# Results for point defects in crystals that contain germanium: change in volume per atom and distance to the site's neighbours

In this table you will find 11 point defects in crystals that contain germanium. I computed their change in volume per atom and distance to the site's neighbours with PET-MAD-S 1.6, running UPET.

```
crystal,crystal structure,defect,change in volume (%),mean distance to neighbours (Å)
SiGe,R3m,14.3% P,-1.71,2.3254
Si5Ge,C2/m,"As-doped, cell of 24 atoms",-0.09,2.4481
SiGe3,P-4m2,"P-doped, cell of 32 atoms",0.10,2.4281
Si3Ge,R3m,"Ga-doped, cell of 28 atoms",0.24,2.3865
SiGe2Pb,Pmm2,12.5% P,0.26,2.6015
Si5Ge3,R3m,"Al-doped, cell of 32 atoms",0.64,2.4140
GeSn,zinc blende,12.5% As,0.86,2.7349
Ti4Si7Ge,C2,7.14% Al,1.20,2.8403
Si3GeO8,P2/m,16.7% B,1.80,1.9533
PdPtSiGe,Pmn2_1,12.5% Bi,3.40,2.8353
Si2GeC,R3m,"As-doped, cell of 32 atoms",5.08,2.3662
```

If there is a connection between change in volume per atom and distance to the site's neighbours in these crystals, the table does not show it clearly. Of the crystals in the table, As-doped Si2GeC has the largest change in volume per atom (5.08 %) and SiGe with 14.3% P the smallest (−1.71 %).